### Crystals of space group I4_1/amd that contain oxygen: volume per atom, density and band gap

This covers 16 crystals of space group I4_1/amd that contain oxygen. The volume per atom, density and band gap in the table were all obtained from LDA calculations in VASP.

```
crystal  volume per atom (Å³)  density (g/cm³)  band gap (eV)
HfTiO4                  11.71              6.9          3.585
LaAsO4                  14.50              5.3          3.950
LiInO2                  10.53              6.1          2.070
TaO2                    11.44             10.3          0.000
HfGeO4                  11.40              7.7          4.044
ThO2                    19.18              7.6          2.846
HfSiO4                  10.48              7.1          5.416
CeO2                    17.35              5.5          1.717
ThGeO4                  14.01              7.3          3.922
BiVO4                   13.94              6.4          2.307
CdCu2O4                 11.59              6.2          0.332
VO2                     10.28              4.5          0.000
SnO2                    13.47              6.2          1.697
NbO2                    11.40              6.1          0.000
WO2                     10.51             11.4          0.000
GeO2                    10.26              5.6          2.636
```

Of all the crystals listed, ThO2 has the largest volume per atom and GeO2 the smallest volume per atom: 19.18 Å³ and 10.26 Å³, respectively. The volume per atom and the band gap don't appear to be related in any obvious way here. The series VO2 10.28 Å³, NbO2 11.40 Å³, TaO2 11.44 Å³ swaps one element for the next one down its group, and each swap raises the volume per atom.